Calculations with PBEsol in VASP 6.6.1 provided the band gap, volume per atom and formation energy of the 13 crystals of space group Cm that contain selenium in the table. Values of the mean atomic mass were obtained from the formula, not from the calculations.

```
crystal          band gap (eV)  volume per atom (Å³)  formation energy (eV/atom)  mean atomic mass (u)
Mo4TeSe7                  0.00                22.033                       -0.56                    89
Mg5CdTe5Se                1.88                32.289                       -0.80                    79
Pb2TeSe                   0.43                30.834                       -0.45                   155
Li3Fe3Se4                 0.00                17.541                       -0.43                    50
Au2HgSnSe3S               0.00                25.806                       -0.11                   123
MgHg3Se2S2                0.00                26.457                       -0.44                   106
Cd5Se2S3                  0.72                26.117                       -0.59                    82
Al2GaAu3Se6               0.00                24.901                       -0.29                    99
Hg5Te3Se2                 0.00                32.264                       -0.16                   154
Mg2Zn3CdTe2Se4            0.73                26.409                       -0.72                    77
Cu4Hg2GePbSe2S6           0.00                21.365                       -0.25                    80
Mg5PbSe3S3                2.00                25.850                       -1.12                    55
Cd4Se3S                   0.61                27.354                       -0.57                    90
```

The highest formation energy in the table is found for Au2HgSnSe3S, with -0.11 eV/atom. The lowest formation energy is that of Mg5PbSe3S3, with -1.12 eV/atom. The formation energy tends to decrease as the band gap increases: crystals whose band gap is larger mostly have a lower formation energy. An exception is Pb2TeSe: its band gap is larger than that of Mo4TeSe7 (0.43 eV against 0.00 eV), yet its formation energy is higher (-0.45 eV/atom against -0.56 eV/atom). The 4 crystals that contain magnesium have a mean formation energy of -0.77 eV/atom, compared with -0.38 eV/atom for the others.